# Calculated mean nearest-neighbour distance and formation energy of crystals of space group P4/mbm

The mean nearest-neighbour distance and formation energy of 8 crystals of space group P4/mbm were calculated with r2SCAN in the unnamed code, and the results are collected in the following table. The mean atomic mass in the table is not a result of the calculations but follows directly from the formula.

| crystal | mean atomic mass (u) | mean nearest-neighbour distance (Å) | formation energy (eV/atom) |
|---|---|---|---|
| V3B2 | 34.9 | 2.081 | −0.797 |
| LiTaO3 | 47.2 | 2.051 | −2.846 |
| MgHfO3 | 50.2 | 2.099 | −3.069 |
| Zr2TiSi2 | 57.3 | 2.598 | −0.899 |
| Nb3B2 | 60.1 | 2.229 | −0.716 |
| BaSe3 | 93.6 | 2.868 | −1.144 |
| PbSeS | 106.1 | 2.529 | −0.411 |
| Ta3B2 | 112.9 | 2.240 | −0.737 |

The mean nearest-neighbour distance is largest for BaSe3, at 2.868 Å, and smallest for LiTaO3, at 2.051 Å. Broadly speaking, the crystals with a larger mean nearest-neighbour distance are also those with a higher mean atomic mass, though the link is a tendency rather than a rule. One exception is Zr2TiSi2 compared with Ta3B2. Its mean nearest-neighbour distance of 2.598 Å exceeds the 2.240 Å of Ta3B2, while its mean atomic mass of 57.3 u is lower than the 112.9 u of Ta3B2. The mean nearest-neighbour distance increases steadily through the series V3B2 2.081 Å, Nb3B2 2.229 Å, Ta3B2 2.240 Å, in which one element descends its group of the periodic table. A similar mean nearest-neighbour distance does not guarantee a similar mean atomic mass. For Nb3B2 and Ta3B2 the mean nearest-neighbour distance is 2.229 Å and 2.240 Å, but the mean atomic mass is 60.1 u and 112.9 u.